# Table of gap between filled and empty levels and substitution energy for point defects in crystals that contain bismuth

This table gives calculated gap between filled and empty levels and substitution energy for 10 point defects in crystals that contain bismuth. The calculations used r2SCAN+D3(BJ) and were run in VASP.

```
crystal      crystal structure                      defect  gap between filled and empty levels (eV)  substitution energy (eV)
Bi3SbTe5Se                 R3m  As-doped, cell of 40 atoms                                       0.0                      1.24
BiSbTeSe2                   Cm   S-doped, cell of 30 atoms                                       0.7                      0.01
BiSbTe2S                   R3m  Cd-doped, cell of 35 atoms                                       0.0                     -0.13
Bi2Se3                    R-3m  Sb-doped, cell of 35 atoms                                       0.0                      1.51
BiSb3Te3Se3                R3m   S-doped, cell of 30 atoms                                       0.4                     -0.14
BiSeI                     Pnma  Te-doped, cell of 24 atoms                                       0.5                      1.80
BiI                       C2/m  Si-doped, cell of 24 atoms                                       0.1                      1.61
BiSI                      Pnma  Pb-doped, cell of 24 atoms                                       0.0                      0.71
Bi2TeI                    R-3m   P-doped, cell of 32 atoms                                       0.0                      1.01
GeBiTe3                  P-31m  Sb-doped, cell of 30 atoms                                       0.6                      0.44
```

Within this set, the gap between filled and empty levels does not follow the substitution energy in any recognizable way. All defects considered are neutral. Their energies are given for atoms exchanged with the pure elements.